## Electron affinity and band gap of single layers

All of the numbers in the following table come from calculations with LDA, run in PySCF. They give the electron affinity and band gap of 10 single layers. It is important to know that the atomic positions and cell shapes came from an earlier relaxation with PBEsol.

| crystal | electron affinity (eV) | band gap (eV) |
|---|---|---|
| LiBiBr4 | 4.92 | 2.50 |
| CrAlBr6 | 5.00 | 1.64 |
| CrGaBr6 | 5.13 | 1.52 |
| SnS2 | 5.71 | 1.49 |
| Sn2SeS | 3.67 | 0.96 |
| CdBi2S4 | 5.62 | 0.94 |
| PtSnSe4 | 4.82 | 0.87 |
| PtTe2 | 4.13 | 0.79 |
| BiSb3Te6 | 4.49 | 0.74 |
| Bi3Sb3Te2Se3S4 | 5.16 | 0.66 |

- Reading down the column, we find that the electron affinity is largest for SnS2, at 5.71 eV, and smallest for Sn2SeS, at 3.67 eV.
- If we compare the electron affinity with the band gap, no clear pattern appears in these data.
- CrGaBr6 and Bi3Sb3Te2Se3S4 are close in electron affinity, at 5.13 eV and 5.16 eV, but they differ clearly in band gap, which is 1.52 eV for CrGaBr6 and 0.66 eV for Bi3Sb3Te2Se3S4.